# Band gap and formation energy across crystals that contain barium

This table gives calculated band gap and formation energy for 6 crystals that contain barium. The calculations used PBE and were run in Quantum ESPRESSO. Unlike the other columns, the mean atomic mass needs no calculation. The formula gives it.

```
crystal,mean atomic mass (u),band gap (eV),formation energy (eV/atom)
BaHf2SnO6 (Amm2),71,3.48,-2.888
Ba2LaTaO6 (R-3),69,3.70,-3.078
BaSrCa2Nb4O12 (I4mm),43,0.00,-2.789
BaSrRu2O6 (Fm-3m),52,0.00,-1.740
BaHfFe2O6 (R32),52,0.00,-2.000
Ba2SrTi3O9 (Cmmm),43,1.83,-3.104
```

On the whole, the formation energy drops as the band gap rises, though not in every case. BaHf2SnO6 and Ba2SrTi3O9 go against this. BaHf2SnO6 has the larger band gap (3.48 eV against 1.83 eV), yet its formation energy is higher (−2.888 eV/atom against −3.104 eV/atom). The 3 crystals that contain strontium have a mean band gap of 0.61 eV, the rest one of 2.39 eV.